Values of transverse speed of sound, elastic constant C13, basal-plane thermal expansion coefficient at 300 K and elastic constant C12 for crystals that contain antimony

We calculated the transverse speed of sound, elastic constant C13, basal-plane thermal expansion coefficient at 300 K and elastic constant C12 of 6 crystals that contain antimony with PBEsol, using VASP 6.6.1, and collected the results in this table.

\begin{tabular}{lrrrrr}
\hline
crystal & structure & transverse speed of sound (km/s) & C13 (GPa) & basal-plane thermal expansion coefficient at 300 K (×10⁻⁶/K) & C12 (GPa) \\
\hline
Ga2SbAs & R3m & 2.527 & 29 & 7.4 & 35.3 \\
Al4Sb3As & P3m1 & 2.675 & 29 & 3.6 & 38.8 \\
AlBSbP & P3m1 & 3.767 & 34 & 4.0 & 49.6 \\
CoSb & NiAs type & 2.868 & 104 & 9.8 & 120.4 \\
In4SbAs3 & P3m1 & 2.018 & 29 & 4.4 & 39.5 \\
BaLiSb & P6\_3/mmc & 2.287 & 21 & 21.6 & 13.8 \\
\hline
\end{tabular}

Among these, AlBSbP has the highest transverse speed of sound (3.767 km/s) and In4SbAs3 has the lowest transverse speed of sound (2.018 km/s). The transverse speed of sound and the elastic constant C13 mostly move together, so a higher transverse speed of sound usually means a higher elastic constant C13. Compare AlBSbP with CoSb. Although the transverse speed of sound of AlBSbP is higher (3.767 km/s against 2.868 km/s), its elastic constant C13 is lower, at 34 GPa against 104 GPa.